# Computed volume per atom and maximum atomic spin moment of crystals that contain rubidium

Using VASP 6.6.1 with PBE+U, I obtained volume per atom and maximum atomic spin moment for 11 crystals that contain rubidium. These are listed in the table.

<table>
<tr><th>crystal</th><th>volume per atom (Å³)</th><th>max. spin moment of an atom (μB)</th></tr>
<tr><td>Rb2EuZn7 (Cmcm)</td><td>27.4</td><td>6.75</td></tr>
<tr><td>CsRbVO3 (Cmce)</td><td>22.2</td><td>0.93</td></tr>
<tr><td>Rb3VPtO4 (Cmcm)</td><td>20.3</td><td>1.78</td></tr>
<tr><td>CsRb3V2F12 (P-4m2)</td><td>19.6</td><td>0.98</td></tr>
<tr><td>Rb2Mn3PdO6 (R3m)</td><td>18.7</td><td>3.75</td></tr>
<tr><td>Rb2Ni3PdO6 (C2/m)</td><td>17.3</td><td>1.74</td></tr>
<tr><td>RbKFeF5 (C2/m)</td><td>16.8</td><td>4.40</td></tr>
<tr><td>RbNaVF6 (Imma)</td><td>16.6</td><td>0.98</td></tr>
<tr><td>Rb2MnNiF8 (P2_1/c)</td><td>15.9</td><td>3.09</td></tr>
<tr><td>RbNb2FeO7 (Pmc2_1)</td><td>13.9</td><td>4.25</td></tr>
<tr><td>Rb2V4O7 (P-31m)</td><td>13.8</td><td>1.94</td></tr>
</table>

I find the largest volume per atom for Rb2EuZn7 (27.4 Å³) and the smallest for Rb2V4O7 (13.8 Å³). No clear connection between the maximum atomic spin moment and the volume per atom shows up in these results.